Here are 7 crystals of space group C2/m. The columns show net spin moment per atom and band gap on the k-point mesh. These are calculated values. The method is PBE+U, and the program is VASP. Zero stands for any gap under 0.1 eV.

| crystal | net moment per atom (μB) | gap on the k-point mesh (eV) |
|---|---|---|
| SrEu4Se5 | 2.800 | 1.0 |
| Na3Mn2IrO6 | 0.667 | 0.0 |
| Cr2NiCu3O6 | 0.583 | 0.0 |
| Li2Co2TeO6 | 0.545 | 1.5 |
| Hf2MnTl2F14 | 0.263 | 0.2 |
| Zn2Cr3FeO8 | 0.143 | 2.4 |
| K2Fe2O3F2 | 0.000 | 3.1 |

The band gap on the k-point mesh tends to go against the net spin moment per atom. Crystals whose net spin moment per atom is larger mostly have a band gap on the k-point mesh that is smaller. SrEu4Se5 and Cr2NiCu3O6 break this trend. SrEu4Se5 has the larger net spin moment per atom of the two, 2.800 μB against 0.583 μB. Yet its band gap on the k-point mesh is larger: 1.0 eV against 0.0 eV.